# Computed transverse speed of sound and mean nearest-neighbour distance for a set of crystals of four elements

We report the transverse speed of sound and mean nearest-neighbour distance of 13 crystals of four elements, calculated at the PBEsol level with VASP.

```
crystal       structure  transverse speed of sound (km/s)  mean nearest-neighbour distance (Å)
AlInCu2O4          P2/m                             3.051                               1.8835
Ga3InSb3As         P3m1                             2.195                               2.6065
InAgHg2Te4        I-42m                             1.431                               2.7715
Mg4Ag4SbAs3       P-43m                             1.636                               2.6977
NaGa2TlTe4         I422                             1.570                               2.8372
HfPt2TeSe5           Cm                             1.469                               2.5428
NaLiAg2Se2         P4mm                             1.603                               2.7672
Zr2TiNbN4         P-6m2                             4.586                               2.1884
AlGaBiAs     I2_12_12_1                             2.250                               2.5389
Ga2Ag2TeSe3        Fmm2                             1.733                               2.5055
Mg4ZrSnO8          P2/m                             4.204                               2.0363
AlIn2Sb2P          P3m1                             2.154                               2.5902
Sr2AlBiO6        P4/mmm                             3.765                               2.1060
```

The transverse speed of sound and the mean nearest-neighbour distance broadly move in opposite directions: where the former is higher, the latter is usually smaller. Mg4Ag4SbAs3 and HfPt2TeSe5 run counter to this tendency. The transverse speed of sound of Mg4Ag4SbAs3 (1.636 km/s) exceeds that of HfPt2TeSe5 (1.469 km/s), whereas the mean nearest-neighbour distance of Mg4Ag4SbAs3 (2.6977 Å) is larger than that of HfPt2TeSe5 (2.5428 Å). Of the crystals considered, Zr2TiNbN4 has the highest transverse speed of sound, at 4.586 km/s, whereas InAgHg2Te4 has the lowest, at 1.431 km/s. Among the 3 crystals that contain oxygen, the mean transverse speed of sound is 3.673 km/s. The remaining crystals have a mean of 2.063 km/s.